Calculated volume per atom, formation energy and density are given for 14 crystals of three elements. The calculations were done with rev-vdW-DF2 in VASP 6.6.1.

| crystal | volume per atom (Å³) | formation energy (eV/atom) | density (g/cm³) |
|---|---|---|---|
| PtMoTe4 (P-6m2) | 25.49 | −0.128 | 8.7 |
| ReSnTe4 (P-6m2) | 28.33 | 0.139 | 8.0 |
| CdPbSe2 (Pmn2_1) | 27.44 | −0.403 | 7.2 |
| Mo4TeSe7 (Cm) | 21.13 | −0.622 | 7.0 |
| NbVSe4 (R3m) | 20.54 | −0.780 | 6.2 |
| CdSn3Se4 (C2/m) | 26.59 | −0.428 | 6.1 |
| MnAsSe3 (C2/m) | 22.46 | −0.223 | 5.4 |
| SnPTe3 (C2/m) | 33.17 | 0.014 | 5.3 |
| Ge2PBr (Pmn2_1) | 23.43 | −0.285 | 4.5 |
| CrRuCl6 (R3) | 21.51 | −0.963 | 3.5 |
| MgAg2F12 (P-4m2) | 14.95 | −1.219 | 3.5 |
| ZnSiP2 (R3m) | 19.34 | −0.196 | 3.3 |
| CuPH4 (Cmmm) | 8.19 | 0.488 | 3.3 |
| ScB7P8 (Pmm2) | 15.49 | 0.115 | 2.5 |

The density ranges from 2.5 g/cm³ for ScB7P8 to 8.7 g/cm³ for PtMoTe4. The volume per atom and the density tend to rise together. A larger volume per atom is mostly found with a higher density. One exception is SnPTe3 compared with PtMoTe4: SnPTe3 has the larger volume per atom of the two (33.17 Å³ against 25.49 Å³), yet its density is lower (5.3 g/cm³ against 8.7 g/cm³). Density is the mean atomic mass divided by the volume per atom. With the mass in u and the volume in Å³, the quotient is multiplied by 1.6605 to give g/cm³.